## Crystals of space group Pn-3m: lattice parameter a, elastic constant C12 and maximum zone-centre phonon frequency without LO shift

Calculations with PBEsol in VASP give the lattice parameter a, elastic constant C12 and maximum zone-centre phonon frequency without LO shift of 6 crystals of space group Pn-3m, collected in the table below.

| crystal | a (Å) | C12 (GPa) | max. phonon at Γ, no LO shift (cm⁻¹) |
|---|---|---|---|
| Cu2O | 4.232 | 125 | 653.8 |
| Ag2O | 4.704 | 87 | 565.9 |
| Au2S | 5.236 | 80 | 409.4 |
| Ag2S | 5.326 | 54 | 379.6 |
| In2O | 5.028 | 48 | 318.8 |
| Na2O | 5.006 | 32 | 432.0 |

By and large, the higher the maximum zone-centre phonon frequency without LO shift, the higher the elastic constant C12. Na2O and Ag2S go against this tendency. Na2O has the higher maximum zone-centre phonon frequency without LO shift (432.0 cm⁻¹ against 379.6 cm⁻¹), yet its elastic constant C12 is lower than that of Ag2S: 32 GPa compared with 54 GPa.